The values in the table come from PBEsol calculations in VASP 6.6.1 and give the mean nearest-neighbour distance and band gap of 13 films with (11-20) faces.

\begin{tabular}{lrrrr}
\hline
crystal & crystal structure & film & mean nearest-neighbour distance (Å) & band gap (eV) \\
\hline
BaCaF4(11-20) & R-3m & 4.1 Å & 2.300 & 5.875 \\
YScIn2N4(11-20) & R-3m & 8.3 Å & 2.214 & 0.000 \\
AlNi(11-20) & R-3m & 8.1 Å & 2.429 & 0.000 \\
AlIn2SbP2(11-20) & P-3m1 & 5.7 Å & 2.600 & 0.000 \\
AlAs(11-20) & wurtzite & 4.0 Å & 2.403 & 1.971 \\
Ag2PdSn(11-20) & P3m1 & 6.1 Å & 2.678 & 0.000 \\
Al5As2P3(11-20) & R3m & 5.9 Å & 2.373 & 0.265 \\
ZrVC2(11-20) & R-3m & 4.7 Å & 2.066 & 0.000 \\
TaNbP2(11-20) & P-6m2 & 9.9 Å & 2.480 & 0.000 \\
MgSiN2(11-20) & R3m & 9.2 Å & 1.770 & 1.570 \\
Al2Ni(11-20) & P-3m1 & 7.0 Å & 2.388 & 0.000 \\
KInS2(11-20) & R-3m & 5.8 Å & 2.649 & 1.713 \\
TiTaSi2(11-20) & P-6m2 & 5.8 Å & 2.520 & 0.000 \\
\hline
\end{tabular}

The mean nearest-neighbour distance is largest for Ag2PdSn(11-20), at 2.678 Å, and smallest for MgSiN2(11-20), at 1.770 Å. We find no clear connection between the mean nearest-neighbour distance and the band gap of these crystals.